For 13 crystals that contain indium, the mean nearest-neighbour distance and effective hole mass come from calculations with PBE in VASP 6.6.1. The table collects them. The formula alone gives the mean atomic mass. No calculation was needed for it.

| crystal | mean atomic mass (u) | mean nearest-neighbour distance (Å) | hole mass (mₑ) |
|---|---|---|---|
| YSc6InN8 (C2/m) | 37 | 2.2538 | 0.39 |
| InB2P3 (R3) | 38 | 2.0784 | 0.34 |
| Al3GaIn2N6 (P3m1) | 39 | 1.9516 | 0.67 |
| ScAl2In2N5 (C2/m) | 40 | 2.1286 | 0.70 |
| AlGa3In4O12 (R3) | 44 | 2.0241 | 2.99 |
| ScInN2 (I-42d) | 47 | 2.1319 | 1.69 |
| ScGa2InS6 (P-3m1) | 49 | 2.4862 | 0.39 |
| AlGa2In3N6 (P1) | 50 | 1.9920 | 0.29 |
| YAlIn2N4 (Pm) | 50 | 2.0585 | 1.60 |
| Y6ScInN8 (P2/m) | 50 | 2.3963 | 0.44 |
| GaIn3P4 (Cm) | 67 | 2.4849 | 0.14 |
| KInSe2 (I-42d) | 78 | 2.7936 | 0.66 |
| RbInTe2 (I4/mcm) | 114 | 3.0889 | 0.74 |

Here the effective hole mass and the mean nearest-neighbour distance seem unrelated. Neither tracks the other in a clear way. A similar effective hole mass does not mean a similar mean nearest-neighbour distance. Al3GaIn2N6 has 0.67 mₑ and KInSe2 has 0.66 mₑ, but their mean nearest-neighbour distances are 1.9516 Å and 2.7936 Å.